Crystals that contain bismuth and their formation energy, band gap and volume per atom

Here are 7 crystals that contain bismuth. The columns show formation energy, band gap and volume per atom. These are calculated values. The method is revPBE+D3, and the program is SIESTA.

| crystal | formation energy (eV/atom) | band gap (eV) | volume per atom (Å³) |
|---|---|---|---|
| BiF3 (P6_3/mmc) | -2.5283 | 5.02 | 13.5 |
| BiF3 (Fm-3m) | -2.3609 | 3.78 | 12.3 |
| Al5BiP4 (I-4) | -0.4765 | 1.27 | 22.4 |
| Bi2Sb2Se3S3 (R3m) | -0.3927 | 0.31 | 26.6 |
| BiSb3S6 (R3m) | -0.3715 | 0.29 | 25.0 |
| BiSb3Se6 (R3m) | -0.3218 | 0.00 | 28.2 |
| BiSbTe2S (R3m) | -0.2223 | 0.54 | 31.1 |

The top value of the volume per atom belongs to BiSbTe2S: 31.1 Å³. The bottom value belongs to BiF3 (Fm-3m): 12.3 Å³. The volume per atom tends to follow the formation energy. Crystals whose formation energy is higher mostly have a volume per atom that is larger. An exception is BiF3 (Fm-3m) compared with BiF3 (P6_3/mmc). Its formation energy is higher: -2.3609 eV/atom versus -2.5283 eV/atom. Its volume per atom is smaller: 12.3 Å³ versus 13.5 Å³. Split the table into two groups. The 4 crystals that contain antimony have a mean volume per atom of 27.7 Å³. The rest average 16.1 Å³.